**Computed minimum direct gap, density and lattice parameter a for a set of crystals of space group P6_3mc that contain selenium**

Using GPAW at the PBEsol level, the minimum direct gap, density and lattice parameter a were computed for 6 crystals of space group P6_3mc that contain selenium, and the table below reports them.

| crystal | minimum direct gap (eV) | density (g/cm³) | a (Å) |
|---|---|---|---|
| Cd3Te2Se | 0.3 | 5.83 | 4.480 |
| Mg3TeSe2 | 1.7 | 3.50 | 4.331 |
| Mg2SeS | 2.7 | 2.73 | 4.100 |
| MgZnSe2 | 1.6 | 4.24 | 4.082 |
| Zn3TeSe2 | 0.5 | 5.52 | 4.079 |
| Zn2SeS | 1.4 | 4.84 | 3.881 |

Among all entries, Cd3Te2Se shows the largest lattice parameter a and Zn2SeS the smallest lattice parameter a, with values of 4.480 Å and 3.881 Å respectively. Sorting the table by lattice parameter a does not bring the density into any recognisable order. The crystals Mg2SeS and Zn3TeSe2 have nearly the same lattice parameter a (4.100 Å and 4.079 Å) but clearly different values of density, 2.73 g/cm³ and 5.52 g/cm³ respectively.